**Point defects in crystals that contain sulfur: defect formation energy and maximum gap near the Fermi level**

Using VASP and r2SCAN+rVV10, the defect formation energy and maximum gap near the Fermi level were calculated for 10 point defects in crystals that contain sulfur. The results are tabulated below.

```
crystal,crystal structure,defect,defect formation energy (eV),max. gap near the Fermi level (eV)
W2Te2SeS,P3m1,"S-on-Se antisite, cell of 24 atoms",-0.442,0.57
Mo4Te4Se3S,P3m1,"Te-on-Se antisite (site 2 of 3), cell of 48 atoms",0.616,0.24
CdPbSeS,R3m,"S interstitial, cell of 29 atoms",1.046,1.00
PtSnSe2S2,Pm,"Pt-on-Se antisite (next to 2 Pt and 1 Sn), cell of 24 atoms",1.530,0.86
Mo2TeS3,P3m1,"Te vacancy, cell of 23 atoms",1.561,0.23
Ge4TeSe2S,Pm,"Ge-on-Te antisite, cell of 32 atoms",1.634,0.35
CdSn5S6,Pm,"S-on-Sn antisite (site 3 of 5), cell of 24 atoms",1.694,0.61
PtSn2Se3S3,Cm,"Se vacancy (site 1 of 3), cell of 35 atoms",1.915,0.63
GeSnSeS,Pm,"S vacancy (next to 1 Ge and 2 Sn), cell of 31 atoms",2.566,0.55
CrPS4,C2/m,"Cr vacancy, cell of 35 atoms",5.072,0.85
```

The highest defect formation energy in the table belongs to the Cr vacancy in CrPS4 (5.072 eV), and the lowest to the S-on-Se antisite in W2Te2SeS (-0.442 eV). The defect formation energy and the maximum gap near the Fermi level appear to be unrelated for the crystals considered here. A mean defect formation energy of 1.266 eV is found for the 7 crystals that contain selenium, against 2.776 eV for all other entries.